The volume per atom and density of 8 crystals that contain hafnium are given below. Each value is a calculated result. The calculations used vdW-DF in SIESTA.

| crystal | structure | volume per atom (Å³) | density (g/cm³) |
|---|---|---|---|
| Hf4TiN5 | I4/mmm | 11.7 | 11.762 |
| Zr2HfSnO8 | P-42m | 11.8 | 7.106 |
| Zr3HfO8 | P-42m | 11.9 | 6.739 |
| ZrHfSn2O8 | P222 | 12.1 | 7.262 |
| Hf2NbWO8 | Pm | 12.6 | 8.336 |
| Ba2HfTiO6 | Fm-3m | 14.3 | 6.918 |
| CaHf2SnO6 | Amm2 | 14.7 | 6.911 |
| HfTaC2 | P-4m2 | 15.3 | 10.382 |

The highest density belongs to Hf4TiN5, with 11.762 g/cm³. The lowest belongs to Zr3HfO8, with 6.739 g/cm³. The volume per atom does not follow the density in any clear way here. The mean atomic mass in u, divided by the volume per atom in Å³, gives the density up to a factor. That factor is 1.6605 for g/cm³.